**Calculated band gaps for crystals that contain gallium**

For 10 crystals that contain gallium, band gaps were calculated with WC in Quantum ESPRESSO, and the table gives the results. Before these calculations, all structures had been relaxed with r2SCAN. The mean atomic mass column follows directly from each formula.

| crystal | structure | band gap (eV) | mean atomic mass (u) |
|---|---|---|---|
| Al3Ga5N8 | P3m1 | 2.46 | 34 |
| GaCuW2O8 | P2 | 0.62 | 52 |
| GaCuW2O8 | C2/c | 0.80 | 52 |
| Y3GaP4 | Pm-3m | 0.00 | 58 |
| GaIn5P6 | P-4m2 | 0.55 | 69 |
| Ga3SbAsP | P3m1 | 0.00 | 73 |
| Ga2SbP | P3m1 | 0.00 | 73 |
| AlGa4InSb6 | P3m1 | 0.00 | 96 |
| AlGaInSb3 | P1 | 0.19 | 96 |
| GaIn5Sb6 | P-4m2 | 0.00 | 115 |

Averaged over the 5 crystals that contain antimony, the band gap is 0.04 eV, against 0.89 eV for the rest. Broadly, mean atomic mass falls as band gap rises. AlGaInSb3 and Y3GaP4 go against this tendency. The band gap of AlGaInSb3 is 0.19 eV and that of Y3GaP4 is 0.00 eV, but the mean atomic mass of AlGaInSb3, 96 u, is higher than that of Y3GaP4, 58 u.